Crystals that contain antimony and their density, transverse speed of sound and elastic constant C12

In this section I turn to 13 crystals that contain antimony. Their density, transverse speed of sound and elastic constant C12, as listed below, come from calculations with PBEsol that I carried out in Quantum ESPRESSO.

```json
[
  {"crystal": "Al3Sb2As", "structure": "P3m1", "density (g/cm³)": 4.099, "transverse speed of sound (km/s)": 2.78, "C12 (GPa)": 36.5},
  {"crystal": "NaLi2LaSb2", "structure": "P-3m1", "density (g/cm³)": 4.880, "transverse speed of sound (km/s)": 2.61, "C12 (GPa)": 17.7},
  {"crystal": "Sr4Sb2O", "structure": "I4/mmm", "density (g/cm³)": 4.884, "transverse speed of sound (km/s)": 2.48, "C12 (GPa)": 21.1},
  {"crystal": "AlBSbN", "structure": "R3m", "density (g/cm³)": 5.002, "transverse speed of sound (km/s)": 3.41, "C12 (GPa)": 66.9},
  {"crystal": "GaBSbP", "structure": "P3m1", "density (g/cm³)": 5.115, "transverse speed of sound (km/s)": 3.58, "C12 (GPa)": 48.9},
  {"crystal": "AlIn2Sb3", "structure": "P3m1", "density (g/cm³)": 5.280, "transverse speed of sound (km/s)": 2.09, "C12 (GPa)": 31.5},
  {"crystal": "In4SbAs2P", "structure": "P-42m", "density (g/cm³)": 5.460, "transverse speed of sound (km/s)": 2.13, "C12 (GPa)": 43.2},
  {"crystal": "Mg2AgSb", "structure": "Heusler", "density (g/cm³)": 5.532, "transverse speed of sound (km/s)": 1.98, "C12 (GPa)": 40.4},
  {"crystal": "Ti3Sb", "structure": "Pm-3n", "density (g/cm³)": 6.445, "transverse speed of sound (km/s)": 2.11, "C12 (GPa)": 83.7},
  {"crystal": "ZrCoSb", "structure": "half-Heusler", "density (g/cm³)": 8.256, "transverse speed of sound (km/s)": 3.22, "C12 (GPa)": 79.0},
  {"crystal": "VRuSb", "structure": "half-Heusler", "density (g/cm³)": 8.530, "transverse speed of sound (km/s)": 2.41, "C12 (GPa)": 141.6},
  {"crystal": "TiIrSb", "structure": "half-Heusler", "density (g/cm³)": 10.559, "transverse speed of sound (km/s)": 2.52, "C12 (GPa)": 133.0},
  {"crystal": "TaFeSb", "structure": "half-Heusler", "density (g/cm³)": 11.684, "transverse speed of sound (km/s)": 2.87, "C12 (GPa)": 110.9}
]
```

On the whole, crystals with a higher elastic constant C12 also have a higher density, although the rule is not without exceptions. I note an exception in AlBSbN and Mg2AgSb. Although AlBSbN has a higher elastic constant C12 (66.9 GPa) than Mg2AgSb (40.4 GPa), its density of 5.002 g/cm³ is lower than the 5.532 g/cm³ found for Mg2AgSb. The highest elastic constant C12 in the table belongs to VRuSb and the lowest to NaLi2LaSb2.